## Values of density, longitudinal speed of sound, transverse speed of sound and maximum zone-centre phonon frequency without LO shift for crystals of space group Cm that contain silicon

Here 17 crystals of space group Cm that contain silicon are listed with density, longitudinal speed of sound, transverse speed of sound and maximum zone-centre phonon frequency without LO shift. These values were calculated in SevenNet with SevenNet-l3i5.

| crystal | density (g/cm³) | longitudinal speed of sound (km/s) | transverse speed of sound (km/s) | max. phonon at Γ, no LO shift (cm⁻¹) |
|---|---|---|---|---|
| TaW3Si5 | 11.0 | 5.24 | 2.409 | 445 |
| W3Si5Ge | 10.1 | 5.87 | 3.085 | 466 |
| TiW3Si5 | 9.7 | 5.58 | 2.697 | 441 |
| W3MoSi7Ge | 9.1 | 6.10 | 3.227 | 471 |
| HfIn2SiO7 | 5.9 | 5.28 | 2.596 | 992 |
| In2SiSnO7 | 5.3 | 5.55 | 2.855 | 1012 |
| In2SiGeO7 | 5.2 | 6.21 | 3.124 | 1031 |
| HfSi5Ge6 | 4.9 | 4.52 | 2.263 | 397 |
| SnSiO3 | 4.7 | 4.24 | 2.611 | 1061 |
| Sc2HfSiO7 | 4.6 | 6.26 | 3.079 | 1005 |
| Si4Ge3SnC2 | 4.5 | 5.62 | 2.709 | 808 |
| Y2SiGeO7 | 4.2 | 6.83 | 3.470 | 981 |
| Zr2Si2SO7 | 4.1 | 6.54 | 3.571 | 964 |
| Sc2SiGeO7 | 3.7 | 7.82 | 4.010 | 1038 |
| Sc2ZrSiO7 | 3.6 | 6.75 | 3.194 | 990 |
| Mg2TiSiO6 | 3.2 | 6.98 | 3.943 | 953 |
| Si7Ge3 | 3.2 | 6.62 | 3.654 | 450 |

In most pairs of crystals, the one with the higher density has the lower longitudinal speed of sound. Compare W3Si5Ge with SnSiO3. The density of W3Si5Ge is higher: 10.1 g/cm³ against 4.7 g/cm³. The longitudinal speed of sound of W3Si5Ge is higher: 5.87 km/s against 4.24 km/s. Split the table by whether the crystals contain tungsten. The 4 that do have a mean density of 10.0 g/cm³. The others have a mean of 4.4 g/cm³.